## Crystals that contain tantalum: calculated volume per atom and Fermi velocity

I ran TPSS calculations in VASP 6.6.1 for 17 crystals that contain tantalum, and the table gives the volume per atom and Fermi velocity that came out of them.

<table>
<tr><th>crystal</th><th>structure</th><th>volume per atom (Å³)</th><th>mean Fermi velocity (×10⁵ m/s)</th></tr>
<tr><td>TaB</td><td>rock salt</td><td>12.03</td><td>6.2</td></tr>
<tr><td>TaNi3</td><td>I4/mmm</td><td>12.05</td><td>4.4</td></tr>
<tr><td>TaGa3</td><td>I4/mmm</td><td>15.58</td><td>3.7</td></tr>
<tr><td>TaNbC2</td><td>P4/mmm</td><td>11.32</td><td>8.6</td></tr>
<tr><td>HfTaC2</td><td>P4/mmm</td><td>11.76</td><td>8.1</td></tr>
<tr><td>TaVC2</td><td>R-3m</td><td>10.12</td><td>5.0</td></tr>
<tr><td>TaN</td><td>zinc blende</td><td>13.43</td><td>4.0</td></tr>
<tr><td>TaMoN</td><td>P3m1</td><td>12.92</td><td>5.5</td></tr>
<tr><td>TaN</td><td>rock salt</td><td>10.76</td><td>9.5</td></tr>
<tr><td>TaGe</td><td>zinc blende</td><td>24.78</td><td>4.0</td></tr>
<tr><td>TiTaC2</td><td>P4/mmm</td><td>10.71</td><td>6.9</td></tr>
<tr><td>TaAg</td><td>Cmmm</td><td>17.40</td><td>5.7</td></tr>
<tr><td>HfTa</td><td>P4/mmm</td><td>19.86</td><td>4.4</td></tr>
<tr><td>ZrTa</td><td>P4/mmm</td><td>20.17</td><td>4.2</td></tr>
<tr><td>TaAl3</td><td>I4/mmm</td><td>15.70</td><td>3.5</td></tr>
<tr><td>TaSiC2</td><td>Pmm2</td><td>11.58</td><td>4.4</td></tr>
<tr><td>TiTaCN</td><td>P4/mmm</td><td>10.43</td><td>8.0</td></tr>
</table>

As a tendency, the Fermi velocity falls as the volume per atom rises in this table. HfTaC2 and TaVC2 go against this: with 11.76 Å³ against 10.12 Å³, HfTaC2 has the larger volume per atom, while its Fermi velocity (8.1 ×10⁵ m/s) is higher than that of TaVC2 (5.0 ×10⁵ m/s). The tendency is likewise broken by TaAg and TaNi3: the volume per atom is larger for TaAg (17.40 Å³) than for TaNi3 (12.05 Å³), but the Fermi velocity is higher for TaAg (5.7 ×10⁵ m/s) than for TaNi3 (4.4 ×10⁵ m/s). Averaged over the 6 crystals that contain carbon, the Fermi velocity is 6.8 ×10⁵ m/s, compared with 5.0 ×10⁵ m/s for the remaining crystals. The highest Fermi velocity in the table belongs to TaN (rock salt), at 9.5 ×10⁵ m/s, and the lowest to TaAl3, at 3.5 ×10⁵ m/s.